We calculated the ionisation energy, mean nearest-neighbour distance, electron affinity and surface energy of 18 films with (110) faces with r2SCAN, using VASP, and collected the results in the table.

```
crystal        crystal structure    film  ionisation energy (eV)  mean nearest-neighbour distance (Å)  electron affinity (eV)  surface energy (J/m²)
GeO2(110)                  I-42d   9.0 Å                     8.5                                1.716                    5.61                   1.61
BP(110)              zinc blende  11.2 Å                     5.7                                1.932                    5.25                   2.10
HfSnO4(110)               I4_1md   4.8 Å                     8.1                                1.971                    5.15                   1.49
InN(110)             zinc blende  14.1 Å                     5.3                                2.136                    4.87                   1.53
CdGeAs2(110)               I-42d   6.3 Å                     5.3                                2.454                    4.67                   0.59
ZnO(110)             zinc blende   6.4 Å                     6.1                                1.904                    4.38                   1.15
InSb(110)            zinc blende   7.0 Å                     4.8                                2.836                    4.36                   0.47
Cd3SeS2(110)              Cmc2_1  12.6 Å                     6.3                                2.531                    4.30                   0.38
TaNO(110)                 P2_1/c   3.5 Å                     5.9                                1.919                    3.87                   1.48
AgGaS2(110)                I-42d   4.1 Å                     6.5                                2.267                    3.62                   0.39
Cs2SnCl6(110)              Fm-3m   3.7 Å                     7.3                                2.685                    3.61                   0.14
YPtBi(110)          half-Heusler  11.9 Å                     3.7                                2.824                    3.58                   1.11
ZnS(110)             zinc blende  11.4 Å                     6.3                                2.288                    3.39                   0.55
BeS(110)             zinc blende  10.3 Å                     6.8                                2.063                    3.33                   0.70
Sc4InN5(110)              I4/mmm   4.5 Å                     3.8                                2.155                    2.37                   1.22
CaBrCl(110)                 P2/m   3.5 Å                     6.7                                2.724                    1.95                   0.34
Li2Se(110)          antifluorite   4.3 Å                     5.4                                2.490                    1.70                   0.47
K2O(110)            antifluorite   4.5 Å                     2.3                                2.571                    1.06                   0.33
```

Where the surface energy is higher, the mean nearest-neighbour distance is usually smaller. AgGaS2(110) and YPtBi(110) break the rule: YPtBi(110) has a higher surface energy (1.11 J/m² against 0.39 J/m²) and still a larger mean nearest-neighbour distance (2.824 Å against 2.267 Å).

Take one more pair, InN(110) and ZnO(110). The surface energy is 1.53 J/m² for InN(110) and 1.15 J/m² for ZnO(110), so InN(110) has the higher surface energy. Still, the mean nearest-neighbour distance of InN(110) (2.136 Å) is larger than that of ZnO(110) (1.904 Å). The mean nearest-neighbour distance ranges from 1.716 Å for GeO2(110) up to 2.836 Å for InSb(110).